Calculated density and refractive index for crystals that contain oxygen

The table lists 8 crystals that contain oxygen with their density and refractive index. I calculated all values with PBE+D3(BJ) in VASP.

| crystal | density (g/cm³) | long-wavelength refractive index |
|---|---|---|
| LiBiO2 (P4mm) | 7.5 | 2.6 |
| ZnSn5O6 (Pm) | 6.0 | 2.7 |
| La3YI4O4 (I4mm) | 5.9 | 2.2 |
| InBrO (Pmmn) | 5.4 | 2.1 |
| Si3GeC2O4 (C2) | 3.7 | 2.0 |
| ScAlO3 (P3m1) | 3.6 | 2.0 |
| ScAlO3 (R3m) | 3.6 | 2.0 |
| AlHO2 (Cmc2_1) | 3.1 | 1.7 |

On the whole, the refractive index follows the density: a higher density mostly comes with a higher refractive index. Compare LiBiO2 with ZnSn5O6: LiBiO2 has the higher density (7.5 g/cm³ versus 6.0 g/cm³), but a refractive index (2.6) that is lower than that of ZnSn5O6 (2.7). The highest density in the table belongs to LiBiO2, at 7.5 g/cm³, and the lowest to AlHO2, at 3.1 g/cm³.